The table below lists the density of states near the Fermi level, lattice parameter a and minimum optical phonon frequency of 9 crystals of space group Pmm2 that contain carbon, all calculated with PBE in the unnamed code.

| crystal | DOS within 0.2 eV of the Fermi level (states/eV per atom) | a (Å) | min. optical phonon at Γ (cm⁻¹) |
|---|---|---|---|
| ZrVSnC | 0.78 | 3.09 | −51.55 |
| VSnPbC | 0.64 | 3.18 | −32.44 |
| TaVSnC | 0.57 | 3.00 | −29.18 |
| GeSn2C | 0.45 | 3.25 | 54.79 |
| GeSnPbC | 0.37 | 3.64 | 56.16 |
| SiGe2C | 0.23 | 3.21 | 129.30 |
| Si2SnC | 0.26 | 3.25 | 137.91 |
| Si2GeC | 0.13 | 3.45 | 157.53 |
| Nb2CN | 0.55 | 2.87 | 182.05 |

Sorting the table by density of states near the Fermi level shows the lattice parameter a mostly falling, so crystals with a higher density of states near the Fermi level usually have a smaller lattice parameter a. One exception to this is ZrVSnC, which has a higher density of states near the Fermi level than Nb2CN (0.78 states/eV per atom against 0.55 states/eV per atom), yet its lattice parameter a of 3.09 Å is larger than the 2.87 Å of Nb2CN. A further exception is found in GeSnPbC and SiGe2C, where GeSnPbC has the higher density of states near the Fermi level of the two (0.37 states/eV per atom versus 0.23 states/eV per atom) while its lattice parameter a (3.64 Å) is larger than that of SiGe2C (3.21 Å). Splitting the table helps here: the 4 crystals that contain germanium reach a mean lattice parameter a of 3.39 Å, and the remaining ones 3.08 Å.

Imaginary phonon frequencies appear in the table as negative numbers, and wherever one of them turns up, the structure is not stable in this form.